The table lists the volume per atom and formation energy of 9 crystals of space group I-43d, all calculated with MACE-MPA-0 in MACE.

| crystal | volume per atom (Å³) | formation energy (eV/atom) |
|---|---|---|
| Ba4Bi3 | 46.0 | -0.9327 |
| La4Sn3 | 33.5 | -0.7904 |
| La3Au3As4 | 24.3 | -0.9322 |
| La3Pd3As4 | 22.9 | -1.0508 |
| Sn3N4 | 15.5 | 0.2653 |
| Si3Bi4O12 | 14.9 | -2.2001 |
| In4Si3O12 | 13.0 | -2.1344 |
| Ge3N4 | 11.8 | -0.0315 |
| Si3N4 | 9.8 | -1.0497 |

For these crystals, knowing the formation energy says little about the volume per atom. Among these crystals, Ba4Bi3 has the largest volume per atom, at 46.0 Å³, while Si3N4 has the smallest, at 9.8 Å³. Ba4Bi3 and La3Au3As4 have nearly the same formation energy (-0.9327 eV/atom and -0.9322 eV/atom) but clearly different volumes per atom: 46.0 Å³ and 24.3 Å³. Along the series Si3N4 9.8 Å³, Ge3N4 11.8 Å³, Sn3N4 15.5 Å³, where one element moves down its group, the volume per atom rises at each step.